### Values of volume per atom, density and formation energy for crystals of three elements

The volume per atom, density and formation energy shown here for 10 crystals of three elements come from PBEsol calculations run in VASP. The mean atomic mass column comes straight from the chemical formula, not from the calculations.

| crystal | volume per atom (Å³) | density (g/cm³) | mean atomic mass (u) | formation energy (eV/atom) |
|---|---|---|---|---|
| Ca3Nb2O8 (C2/m) | 14.4 | 3.856 | 33.39 | -2.97 |
| Ti7C3N4 (I4mm) | 9.6 | 5.304 | 30.51 | -1.53 |
| MgBi2O5 (Cmcm) | 15.5 | 6.994 | 65.28 | -1.44 |
| CaPt3O6 (Cmmm) | 11.8 | 10.155 | 72.13 | -1.18 |
| TaNb3P4 (C2) | 15.5 | 7.807 | 72.95 | -1.09 |
| CaHgAs (P-62m) | 23.6 | 7.413 | 105.20 | -0.67 |
| PtTeS (Cm) | 21.3 | 9.200 | 118.25 | -0.27 |
| MnAlGe (P4/nmm) | 14.4 | 5.947 | 51.52 | -0.24 |
| NbAl10W (P312) | 15.6 | 4.858 | 45.55 | -0.19 |
| Ge3TeSe2 (P2/m) | 22.9 | 6.074 | 83.91 | -0.17 |

At 23.6 Å³, the volume per atom of CaHgAs is the largest volume per atom here. The smallest volume per atom is that of Ti7C3N4, at 9.6 Å³. The mean atomic mass and the volume per atom mostly move together, so a higher mean atomic mass usually means a larger volume per atom. Compare CaPt3O6 with NbAl10W. Although the mean atomic mass of CaPt3O6 is higher (72.13 u against 45.55 u), its volume per atom is smaller, at 11.8 Å³ against 15.6 Å³.